### Density of states near the Fermi level and basal-plane Drude plasma energy in a set of crystals that contain strontium

Listed below are 7 crystals that contain strontium together with their density of states near the Fermi level and basal-plane Drude plasma energy, each obtained from an r2SCAN calculation in the unnamed code.

| crystal | DOS within 0.2 eV of the Fermi level (states/eV per atom) | basal-plane Drude plasma energy (eV) |
|---|---|---|
| Sr2N (R-3m) | 0.3 | 3.13 |
| SrMg2ZnIn (I4mm) | 0.6 | 5.98 |
| SrB2 (P6/mmm) | 0.4 | 4.84 |
| SrAg5 (P6/mmm) | 0.4 | 5.36 |
| SrSi2 (P6/mmm) | 0.6 | 6.90 |
| SrMg2InSn (I4mm) | 0.2 | 4.54 |
| SrGe2 (P6/mmm) | 0.4 | 5.97 |

At 6.90 eV, the basal-plane Drude plasma energy of SrSi2 exceeds that of every other entry, and at 3.13 eV, the basal-plane Drude plasma energy of Sr2N is below all the rest. Taken as a whole, the table suggests that a higher density of states near the Fermi level usually accompanies a higher basal-plane Drude plasma energy. One departure from the trend involves SrMg2InSn and Sr2N. The basal-plane Drude plasma energy is 4.54 eV for SrMg2InSn and 3.13 eV for Sr2N, whereas the density of states near the Fermi level is 0.2 states/eV per atom and 0.3 states/eV per atom respectively, so the density of states near the Fermi level of SrMg2InSn is lower despite its higher basal-plane Drude plasma energy.